Below are 14 crystals of space group Pm-3n with their Young's modulus and bulk modulus. We computed them with r2SCAN, using the unnamed plane-wave code. Unlike the other columns, the mean atomic mass follows directly from the formula.

| crystal | mean atomic mass (u) | Young's modulus (GPa) | bulk modulus (GPa) |
|---|---|---|---|
| Cr3Si | 46.02 | 423.7 | 268.5 |
| AlW3 | 144.63 | 390.6 | 267.8 |
| Mo3Si | 78.98 | 359.1 | 264.9 |
| Mo3Ge | 90.12 | 330.6 | 252.6 |
| AgMo3 | 98.93 | 158.6 | 237.6 |
| Nb3Ir | 117.73 | 285.4 | 233.3 |
| V3Ni | 52.88 | 269.8 | 215.4 |
| Ta3Si | 142.73 | 218.6 | 207.9 |
| V3Si | 45.23 | 119.0 | 206.4 |
| Nb3Ni | 84.35 | 220.6 | 191.4 |
| Nb3Si | 76.70 | 208.7 | 188.5 |
| Nb3Sb | 100.12 | 222.7 | 180.4 |
| Fe3As | 60.61 | 173.4 | 139.8 |
| Zr3Al | 75.16 | 130.7 | 100.8 |

Crystals with a higher bulk modulus mostly have a higher Young's modulus as well. Not all crystals follow this. AgMo3 has a higher bulk modulus than Nb3Sb, 237.6 GPa against 180.4 GPa. Its Young's modulus, 158.6 GPa, is still lower than the 222.7 GPa of Nb3Sb.

Going down the group gives a steady rise in Young's modulus: V3Si 119.0 GPa, Nb3Si 208.7 GPa, Ta3Si 218.6 GPa. The bulk modulus of AgMo3 is 237.6 GPa, close to the 233.3 GPa of Nb3Ir. Yet the Young's modulus is 158.6 GPa for AgMo3 and 285.4 GPa for Nb3Ir.